## Results on density of states near the Fermi level and formation energy for crystals of space group Imma

Listed here are 6 crystals of space group Imma with their density of states near the Fermi level and formation energy, each obtained from a PBE calculation in SIESTA 5.4.2.

```
crystal  DOS within 0.2 eV of the Fermi level (states/eV per atom)  formation energy (eV/atom)
LuGaGe                                                         0.4                       -0.38
LuGaSn                                                         0.5                       -0.31
TiVRe                                                          0.5                       -0.29
RbHg2                                                          0.5                       -0.28
TaVRe                                                          0.9                       -0.27
LuGaPb                                                         0.6                       -0.14
```

Crystals with a higher formation energy mostly have a higher density of states near the Fermi level as well, though not in every case. The trend does not hold for LuGaPb and TaVRe. Although LuGaPb has the higher formation energy (-0.14 eV/atom against -0.27 eV/atom), its density of states near the Fermi level is lower: 0.6 states/eV per atom against 0.9 states/eV per atom. At 0.9 states/eV per atom, the density of states near the Fermi level of TaVRe is the highest in the set, while LuGaGe comes lowest with 0.4 states/eV per atom. Along LuGaGe 0.4 states/eV per atom, LuGaSn 0.5 states/eV per atom, LuGaPb 0.6 states/eV per atom, one element is replaced by the next one down its group, and the density of states near the Fermi level goes up at each step.